Results for crystals of the CsCl type: Fermi velocity, lattice parameter a and maximum zone-centre phonon frequency without LO shift

For this report I calculated the Fermi velocity, lattice parameter a and maximum zone-centre phonon frequency without LO shift of 9 crystals of the CsCl type with PBEsol, using CP2K 2026.2, and the results are collected in the table.

```
crystal  mean Fermi velocity (×10⁵ m/s)  a (Å)  max. phonon at Γ, no LO shift (cm⁻¹)
GaNi                              6.854  2.878                                214.34
MnAu                              6.723  3.170                                177.81
NiSn                              5.932  3.215                                118.63
ScAu                              5.374  3.352                                156.06
HfW                               5.208  3.298                                159.32
TaRu                              3.552  3.139                                144.10
IrSi                              3.427  2.977                                200.37
FeSi                              2.639  2.739                                328.53
CoSi                              2.624  2.759                                284.93
```

There is a rough trend in the table. The crystals with a larger lattice parameter a usually have a lower maximum zone-centre phonon frequency without LO shift. An example that breaks the pattern is ScAu compared with NiSn. Its lattice parameter a (3.352 Å) is larger than that of NiSn (3.215 Å), and still its maximum zone-centre phonon frequency without LO shift (156.06 cm⁻¹) is higher than the 118.63 cm⁻¹ of NiSn. At the top of the range for lattice parameter a is ScAu with 3.352 Å, and at the bottom is FeSi with 2.739 Å.